## Results for point defects in crystals that contain titanium: defect formation energy and maximum shift of a host atom

For 11 point defects in crystals that contain titanium, the defect formation energy and maximum shift of a host atom were calculated with SevenNet-l3i5 using SevenNet 0.13.0, and the results are given below.

```
crystal,crystal structure,defect,defect formation energy (eV),max. shift of a host atom (Å)
Ti4AlGaC2,P-6m2,"Ti-on-Al antisite, cell of 32 atoms",0.89,0.03
TiNb2Al9,C2/m,"Al vacancy (site 4 of 4), cell of 23 atoms",1.85,0.03
Hf3TiC2N2,R3m,"N-on-C antisite (next to 3 Hf and 3 Ti), cell of 32 atoms",-1.61,0.04
HfTi2N3,I4/mmm,"N vacancy (next to 1 Hf and 5 Ti), cell of 29 atoms",2.86,0.05
Ti3VSi2C2,P3m1,"C vacancy (next to 3 Ti and 3 V), cell of 31 atoms",2.42,0.06
Hf3TiC4,R-3m,"Hf vacancy (site 2 of 2), cell of 31 atoms",8.22,0.07
Ti4CN3,Cmmm,"Ti vacancy (next to 1 C and 5 N), cell of 31 atoms",4.50,0.10
Mg2TiO4,Imma,"Mg-on-Ti antisite, cell of 28 atoms",6.16,0.12
TiIrO4,P-42_1m,"Ti vacancy, cell of 23 atoms",9.54,0.24
TiGa2O5,C2/c,"Ga vacancy, cell of 31 atoms",8.02,0.42
TiWN,P31m,"Ti interstitial, cell of 28 atoms",3.90,0.54
```

Of all entries, the Ti vacancy in TiIrO4 has the highest defect formation energy, at 9.54 eV, and the N-on-C antisite in Hf3TiC2N2 the lowest, at -1.61 eV. For most crystals in the table, a larger maximum shift of a host atom is accompanied by a higher defect formation energy. One deviation is found for the Ti interstitial in TiWN and the Hf vacancy in Hf3TiC4. The maximum shift of a host atom is 0.54 Å for the Ti interstitial in TiWN and 0.07 Å for the Hf vacancy in Hf3TiC4, while the defect formation energy is 3.90 eV and 8.22 eV, so the defect formation energy of the Ti interstitial in TiWN is lower despite its larger maximum shift of a host atom. Averaged over the 3 crystals that contain oxygen, the defect formation energy is 7.91 eV. For the other crystals the average is 2.88 eV.